Crystals that contain germanium and their calculated density, volume per atom and formation energy

For 9 crystals that contain germanium, I computed the density, volume per atom and formation energy with MACE at the MACE-MPA-0 level, and the results are collected in the following table.

```
crystal,density (g/cm³),volume per atom (Å³),formation energy (eV/atom)
Si3Ge (P3m1),3.07,21.2,0.0097
CaGe2 (P6/mmm),4.27,24.0,-0.3722
ZnCd2CuGe2O8 (Pm),6.44,11.5,-1.3690
Zn5GeO6 (P3m1),5.22,13.1,-1.4383
Al2Ga2SiGeO10 (P1),3.92,12.0,-2.5186
Ca2GeO4 (I4/mmm),4.24,12.1,-2.6007
ZrTi2GeO8 (Pm),2.98,18.0,-2.8717
Zr2SiGeO8 (I-4),5.38,10.6,-2.9418
ZrHf2GeO8 (P-4m2),8.02,11.2,-3.0296
```

Where one crystal has a higher density than another, its volume per atom is in most cases smaller. Compared with Al2Ga2SiGeO10, CaGe2 has a higher density, 4.27 g/cm³ against 3.92 g/cm³. Its volume per atom, however, is larger: 24.0 Å³ for CaGe2 and 12.0 Å³ for Al2Ga2SiGeO10.

CaGe2 is the denser of the two even though its volume per atom is larger. The reason is that its atoms are heavier on average, with a mean atomic mass of 61.78 u against 28.38 u for Al2Ga2SiGeO10. At 8.02 g/cm³, the density of ZrHf2GeO8 is the highest in the set. The lowest density belongs to ZrTi2GeO8, with 2.98 g/cm³.